The table lists surface energy, ionisation energy and band gap for 11 films with (11-20) faces, calculated with PBEsol in Quantum ESPRESSO 7.5.

| crystal | crystal structure | film | surface energy (J/m²) | ionisation energy (eV) | band gap (eV) |
|---|---|---|---|---|---|
| AlGaSbP(11-20) | P3m1 | 12.3 Å | 0.44 | 4.7 | 0.68 |
| Ga5Sb3As2(11-20) | R3m | 8.4 Å | 0.54 | 4.7 | 0.69 |
| Al3P2N(11-20) | P3m1 | 3.6 Å | 0.48 | 5.7 | 1.78 |
| ScAlInN3(11-20) | P3m1 | 9.4 Å | 2.16 | 4.2 | 0.40 |
| MgZnSe2(11-20) | R3m | 4.1 Å | 0.37 | 6.1 | 2.73 |
| LiYS2(11-20) | R-3m | 7.7 Å | 0.93 | 5.0 | 2.13 |
| Al3Ga2Sb4P(11-20) | R3m | 8.5 Å | 0.57 | 4.9 | 0.67 |
| Cs4CuRhC4(11-20) | P-3m1 | 5.6 Å | 0.15 | 1.4 | 0.63 |
| AlInO3(11-20) | R3m | 6.5 Å | 1.35 | 6.6 | 1.71 |
| YTeF(11-20) | R-3m | 6.1 Å | 0.57 | 4.5 | 1.07 |
| In2AsP(11-20) | P3m1 | 8.4 Å | 0.52 | 5.2 | 1.27 |

The surface energy is highest for ScAlInN3(11-20) (2.16 J/m²) and lowest for Cs4CuRhC4(11-20) (0.15 J/m²). No clear relation between surface energy and band gap is seen in this table. The 3 crystals that contain indium have a mean surface energy of 1.34 J/m², the remaining ones a mean of 0.51 J/m².